For 10 crystals of two elements, the density of states near the Fermi level and net spin moment per atom given below were calculated with PBEsol, using FLEUR. Structural relaxation preceded these calculations and was performed with PBE. The mean atomic mass is determined by the formula and requires no calculation.

| crystal | structure | DOS within 0.2 eV of the Fermi level (states/eV per atom) | mean atomic mass (u) | net moment per atom (μB) |
|---|---|---|---|---|
| MnAu2 | I4/mmm | 0.3 | 149.63 | 1.34 |
| VO2 | rutile | 0.5 | 27.65 | 0.33 |
| FeGe2 | P4/mmm | 0.5 | 67.03 | 0.00 |
| AlCo | WC type | 0.7 | 42.96 | 0.31 |
| FeNi3 | Cu3Au type | 0.7 | 57.98 | 1.20 |
| FeSi | NiAs type | 0.8 | 41.97 | 0.36 |
| FePt | R-3m | 0.8 | 125.46 | 1.61 |
| Mn2Pt | Immm | 1.0 | 101.65 | 2.58 |
| MnNi3 | Cu3Au type | 1.1 | 57.75 | 1.18 |
| MnRu3 | Pmmm | 1.1 | 89.54 | 0.39 |

Crystals with a higher mean atomic mass generally have a larger net spin moment per atom as well. FeGe2 departs from this tendency: its mean atomic mass is higher than that of FeSi (67.03 u against 41.97 u), yet its net spin moment per atom is smaller (0.00 μB against 0.36 μB). Of the crystals listed, Mn2Pt has the largest net spin moment per atom (2.58 μB) and FeGe2 the smallest (0.00 μB). Averaged over the 4 crystals that contain manganese, the net spin moment per atom is 1.37 μB. Over the other crystals it is 0.64 μB.